The calculated minimum direct gaps of a set of crystals with the rock-salt structure

Using SCAN in GPAW, we calculated the minimum direct gaps of 13 crystals with the rock-salt structure, and the results are collected in the table below. Each structure had first been relaxed with PBEsol, a separate method from that used for the calculations themselves. Unlike the other columns, the mean atomic mass was not calculated but simply read off the chemical formula.

| crystal | mean atomic mass (u) | minimum direct gap (eV) |
|---|---|---|
| PbSe | 143.1 | 0.45 |
| PbS | 119.6 | 0.49 |
| YN | 51.5 | 0.93 |
| InN | 64.4 | 1.23 |
| ScN | 29.5 | 1.32 |
| BaSe | 108.2 | 2.45 |
| BaS | 84.7 | 2.55 |
| ZnO | 40.7 | 2.91 |
| CaSe | 59.5 | 3.43 |
| CsCl | 84.2 | 5.56 |
| MgO | 20.2 | 5.64 |
| AlN | 20.5 | 6.41 |
| NaF | 21.0 | 7.05 |

The minimum direct gap spans the range from 0.45 eV for PbSe to 7.05 eV for NaF. The minimum direct gap and the mean atomic mass pull in opposite directions for most of these crystals, a larger minimum direct gap generally coming with a lower mean atomic mass. The comparison of CsCl with ScN goes against the trend. With 5.56 eV to 1.32 eV, CsCl has the larger minimum direct gap, but with 84.2 u to 29.5 u, its mean atomic mass is the higher of the two. Another pair that goes against the trend is BaS and YN. Although BaS has a larger minimum direct gap (2.55 eV, against 0.93 eV for YN), its mean atomic mass is higher: 84.7 u as opposed to 51.5 u. CsCl (5.56 eV) and MgO (5.64 eV) are a near match in minimum direct gap. In mean atomic mass, however, they stand well apart, at 84.2 u and 20.2 u.